Crystals that contain silicon, calculated formation energy, density and volume per atom

The formation energy, density and volume per atom of 12 crystals that contain silicon were calculated with MACE-MPA-0 in MACE 0.3.16 and are listed below. The mean atomic mass follows directly from the formula and was not calculated.

```
crystal,formation energy (eV/atom),density (g/cm³),volume per atom (Å³),mean atomic mass (u)
Si5GeC2 (Cm),0.3329,3.220,15.29,30
Si5Ge2Sn (Cm),0.0683,3.679,22.81,51
ZrSi4C5 (P3m1),-0.0851,3.758,11.65,26
Sc2ZnSi (P4/mmm),-0.4726,4.211,18.08,46
SiGe (Iba2),0.1562,4.217,19.83,50
Zr2HfSiS8 (P-4m2),-0.9786,4.347,20.55,54
Si3Ge5Sn2 (C2),0.0639,4.675,24.33,68
YCo4Si (P-6m2),-0.3663,7.071,13.81,59
Nb8FeCoSi2 (P422),-0.3475,7.804,16.21,76
RuMoSi2Ge2 (Amm2),-0.2230,7.864,14.02,66
PdPtIr2Si2Ge2 (Pm),-0.5317,11.896,15.48,111
PtSi (Pmmn),-0.6106,12.823,14.45,112
```

The volume per atom is largest for Si3Ge5Sn2 (24.33 Å³) and smallest for ZrSi4C5 (11.65 Å³). The density does not follow the volume per atom in any clear way. For each crystal, the density in g/cm³ is 1.6605 times the mean atomic mass in u divided by the volume per atom in Å³. Though Si5GeC2 and PdPtIr2Si2Ge2 differ little in volume per atom (15.29 Å³ against 15.48 Å³), their densities differ clearly (3.220 g/cm³ against 11.896 g/cm³).